Each row of the table is one of 9 crystals of four elements, and the columns give the effective hole mass and longitudinal speed of sound. These numbers were not measured but calculated, with PBEsol in the unnamed plane-wave code.

| crystal | structure | hole mass (mₑ) | longitudinal speed of sound (km/s) |
|---|---|---|---|
| Ti4Ni3PtGe4 | P-43m | 0.8 | 5.9 |
| Mg2InCuS4 | I-42m | 0.6 | 5.3 |
| ZnIn2SnO6 | R3 | 1.9 | 5.8 |
| CaInAsO | P6_3mc | 0.2 | 4.5 |
| Li2NbBiO6 | R-3 | 2.0 | 6.1 |
| HfTiPb2N4 | Cm | 0.7 | 3.9 |
| ZrTiPb2O6 | P4mm | 0.5 | 4.7 |
| Y2GaInO6 | P-6m2 | 1.1 | 6.6 |
| Al2GaAg3S6 | P31m | 0.6 | 5.1 |

In this table, a higher longitudinal speed of sound mostly comes with a larger effective hole mass. We should read this as a tendency, since not every pair of crystals follows it. One exception is given by ZrTiPb2O6 and HfTiPb2N4, with values of longitudinal speed of sound of 4.7 km/s and 3.9 km/s and values of effective hole mass of 0.5 mₑ and 0.7 mₑ. Here the crystal with the higher longitudinal speed of sound, ZrTiPb2O6, has the smaller effective hole mass. For Ti4Ni3PtGe4 the longitudinal speed of sound is 5.9 km/s, and for ZnIn2SnO6 it is 5.8 km/s, which is very close. The effective hole mass of the two is not close at all: 0.8 mₑ compared with 1.9 mₑ.

Calculations of this kind do not tell us whether all of these crystals can actually be made. Some of them exist only on paper.